Listed below are 15 crystals of space group Pa-3 together with their elastic constant C44 and transverse speed of sound, as calculated with r2SCAN in VASP 6.6.1. Only the mean atomic mass is not a calculated quantity here. It is determined by the chemical formula.

| crystal | C44 (GPa) | transverse speed of sound (km/s) | mean atomic mass (u) |
|---|---|---|---|
| SiO2 | 234.3 | 7.3 | 20 |
| AlAs | 51.4 | 3.5 | 51 |
| IrO2 | 171.3 | 3.5 | 75 |
| AlSb | 38.4 | 2.9 | 74 |
| RuO2 | 176.9 | 4.6 | 44 |
| PdSe2 | 27.6 | 1.5 | 88 |
| PtAs2 | 80.0 | 3.1 | 115 |
| PdAs2 | 48.9 | 2.9 | 85 |
| NiTe2 | 36.2 | 2.2 | 105 |
| PdP2 | 78.1 | 4.1 | 56 |
| PtP2 | 105.4 | 3.8 | 86 |
| InAs | 31.4 | 2.3 | 95 |
| PtTe2 | 28.8 | 1.7 | 150 |
| GeO2 | 174.5 | 5.1 | 35 |
| PtSb2 | 57.1 | 2.6 | 146 |

Of the crystals in the table, SiO2 has the highest transverse speed of sound, at 7.3 km/s, and PdSe2 the lowest, at 1.5 km/s. On the whole, the transverse speed of sound is higher in crystals whose elastic constant C44 is higher, although not in every case. The tendency breaks down for IrO2 and PdP2: IrO2 has the higher elastic constant C44 of the two (171.3 GPa against 78.1 GPa), yet its transverse speed of sound (3.5 km/s) is lower than that of PdP2 (4.1 km/s). For the 4 crystals that contain oxygen, the transverse speed of sound averages 5.1 km/s. The other crystals in the table average 2.8 km/s.